We calculate density and density of states near the Fermi level for 7 crystals that contain cobalt with LDA, running VASP, and list the results below. The mean atomic mass follows from the formula of each crystal and is no output of the calculations.

| crystal | structure | density (g/cm³) | DOS within 0.2 eV of the Fermi level (states/eV per atom) | mean atomic mass (u) |
|---|---|---|---|---|
| CoNi2O3 | Immm | 7.47 | 1.15 | 37.39 |
| ZrCoGe2 | P4/nmm | 7.97 | 0.55 | 73.85 |
| Fe3Co3Si2 | R3m | 8.05 | 0.80 | 50.06 |
| VCo2MoSb4 | P-6m2 | 8.96 | 0.68 | 93.97 |
| AlCo6Mo | P4/mmm | 9.34 | 1.21 | 59.57 |
| Co3Pd3Sb2 | P4mm | 11.19 | 0.73 | 92.45 |
| Tl3CoAu | P3m1 | 14.04 | 0.41 | 173.81 |

The density is highest for Tl3CoAu (14.04 g/cm³) and lowest for CoNi2O3 (7.47 g/cm³). We see a general tendency for a higher density to go with a higher mean atomic mass. Compare Fe3Co3Si2 with ZrCoGe2: the density of Fe3Co3Si2 is higher (8.05 g/cm³ against 7.97 g/cm³), and still its mean atomic mass is lower, at 50.06 u against 73.85 u.